# Calculated volume per atom and density for crystals that contain titanium

Here are volume per atom and density for 14 crystals that contain titanium. None of these are measured. They were calculated with PBEsol in VASP 6.6.1. The mean atomic mass does not depend on the method. It follows from the formula.

| crystal | structure | volume per atom (Å³) | mean atomic mass (u) | density (g/cm³) |
|---|---|---|---|---|
| Hf5Ti3N8 | C2/m | 10.6 | 72 | 11.194 |
| Hf3TiAl2C2 | P3m1 | 15.6 | 83 | 8.778 |
| TiCoIrSi2 | Cmme | 13.7 | 71 | 8.581 |
| Ti3NbCo8 | P-4m2 | 11.8 | 59 | 8.300 |
| Zr2HfTi3N6 | Cm | 10.5 | 49 | 7.741 |
| TiVGe | P4/nmm | 14.6 | 57 | 6.481 |
| TiV3Co4Si4 | Pm | 11.9 | 46 | 6.379 |
| Ti4Nb4C5 | Cm | 12.5 | 48 | 6.348 |
| Ti2V2PdSi3 | Pmmm | 13.5 | 49 | 5.991 |
| TiNbO4 | R-3m | 9.7 | 34 | 5.867 |
| Ba3TiAl2O8 | Cm | 14.4 | 46 | 5.275 |
| TiCoNi2Si8 | Cmmm | 13.8 | 37 | 4.514 |
| Ti3AlN | Pm-3m | 13.7 | 37 | 4.490 |
| TiSi2 | P6_222 | 13.8 | 35 | 4.165 |

In this table, density and volume per atom show no clear relation. Mean atomic mass divided by volume per atom gives the density. If the mass is in u and the volume in Å³, the factor 1.6605 converts the result to g/cm³.